### Electron affinity, band gap and ionisation energy of films that contain titanium

The table covers 8 films that contain titanium. Each row gives electron affinity, band gap and ionisation energy as calculated with LDA, using VASP 6.6.1.

| crystal | crystal structure | film | electron affinity (eV) | band gap (eV) | ionisation energy (eV) |
|---|---|---|---|---|---|
| Sr2HfTiO6(100) | I4/m | 8.3 Å | 3.5 | 2.99 | 6.5 |
| TiBrCl(101) | P4/nmm | 10.8 Å | 4.0 | 0.26 | 4.3 |
| TiO2(001) | – | 9 Å, O at the surface | 4.2 | 2.44 | 6.7 |
| Hf3Ti2O10(100) | – | 9 Å, Ti at the surface | 4.6 | 1.52 | 6.1 |
| Cs2TiIBrCl4(100) | I4mm | 3.7 Å | 4.8 | 1.57 | 6.3 |
| ZrTiO4(100) | P2_1 | 9.7 Å | 5.1 | 2.49 | 7.6 |
| ZrTi3O8(010) | Cmmm | 9.8 Å | 5.8 | 1.51 | 7.3 |
| TiSiO4(010) | Cmmm | 15.6 Å | 7.0 | 0.80 | 7.8 |

Crystals with a larger electron affinity mostly have a higher ionisation energy as well, though not without exception. Compare Hf3Ti2O10(100) with Sr2HfTiO6(100). The electron affinity is 4.6 eV for Hf3Ti2O10(100) and 3.5 eV for Sr2HfTiO6(100). The ionisation energy is 6.1 eV and 6.5 eV. So Hf3Ti2O10(100) has the larger electron affinity and yet the lower ionisation energy.

One more counterexample involves TiO2(001) and Cs2TiIBrCl4(100). For TiO2(001) the electron affinity is 4.2 eV, and for Cs2TiIBrCl4(100) it is 4.8 eV, so Cs2TiIBrCl4(100) has the larger electron affinity, but the ionisation energy of Cs2TiIBrCl4(100) (6.3 eV) is lower than that of TiO2(001) (6.7 eV). Of all the crystals here, TiSiO4(010) comes out with the highest ionisation energy (7.8 eV), while TiBrCl(101) has the lowest (4.3 eV).